## Calculated lattice parameter a and formation energy of crystals of space group P6/mmm that contain copper

Calculations with PBEsol in VASP provide the lattice parameter a and formation energy of 14 crystals of space group P6/mmm that contain copper, which are set out in the table below.

| crystal | a (Å) | formation energy (eV/atom) |
|---|---|---|
| LiCu5 | 4.80 | 0.0668 |
| CaHfCu10 | 4.88 | -0.0477 |
| LuCu5 | 4.91 | -0.1708 |
| SrHfCu10 | 4.94 | 0.0053 |
| GdCu5 | 4.98 | -0.1742 |
| LaNi3Cu2 | 5.01 | -0.2486 |
| NaLaCu10 | 5.03 | -0.0129 |
| KYCu10 | 5.05 | 0.0486 |
| Li4CuAsF3 | 5.16 | -1.6486 |
| LaCu3Pt2 | 5.19 | -0.5113 |
| CaZn3Cu2 | 5.21 | -0.2131 |
| SrZn2Cu3 | 5.32 | -0.1289 |
| CuSn | 5.34 | 0.0307 |
| SrZn3Cu2 | 5.38 | -0.1638 |

In this table, the formation energy and the lattice parameter a do not appear to be related in any clear way. Within this set, SrZn3Cu2 has the largest lattice parameter a, at 5.38 Å, whereas LiCu5 has the smallest lattice parameter a, at 4.80 Å.